**Ionisation energy, band gap and mean nearest-neighbour distance across films that contain gallium**

Here are ionisation energy, band gap and mean nearest-neighbour distance for 15 films that contain gallium. None of these are measured. They were calculated with PBEsol in GPAW.

| crystal | crystal structure | film | ionisation energy (eV) | band gap (eV) | mean nearest-neighbour distance (Å) |
|---|---|---|---|---|---|
| AlGa2Sb2As(100) | Imm2 | 8.5 Å | 4.7 | 0.51 | 2.550 |
| Ga2GeS(110) | I-42d | 4.0 Å | 5.2 | 1.43 | 2.382 |
| AlGa4As5(100) | Imm2 | 6.0 Å | 5.1 | 0.19 | 2.455 |
| AlGa2Bi3(100) | I-4m2 | 4.5 Å | 4.5 | 0.69 | 2.709 |
| Al3Ga2InAs6(010) | Cm | 18.3 Å | 5.1 | 0.82 | 2.464 |
| LiGaS2(010) | Pna2_1 | 15.8 Å | 6.4 | 2.89 | 2.296 |
| AlGa2As3(100) | Imm2 | 8.1 Å | 5.1 | 0.98 | 2.446 |
| Ga4Se5S(010) | – | 12 Å, S at the surface | 5.5 | 1.29 | 2.346 |
| GaSb(10-10) | – | 11 Å, Sb at the surface | 4.5 | 0.41 | 2.618 |
| AlGaBi2(11-20) | P3m1 | 4.5 Å | 4.8 | 1.15 | 2.703 |
| GaAlAs2(11-20) | R3m | 4.0 Å | 5.5 | 1.67 | 2.405 |
| AlGa3In2As6(10-10) | P31m | 18.4 Å | 4.9 | 0.71 | 2.478 |
| GaF3(10-10) | R-3c | 7.2 Å | 9.6 | 3.57 | 1.845 |
| GaInS2(100) | Pmn2_1 | 7.6 Å | 5.8 | 1.04 | 2.402 |
| Ga2BiAs(11-20) | R3m | 8.5 Å | 4.5 | 0.55 | 2.532 |

Crystals with a higher ionisation energy mostly have a smaller mean nearest-neighbour distance. AlGaBi2(11-20) and Ga2BiAs(11-20) are one exception. The ionisation energy of AlGaBi2(11-20) is higher (4.8 eV against 4.5 eV). But its mean nearest-neighbour distance is larger (2.703 Å against 2.532 Å).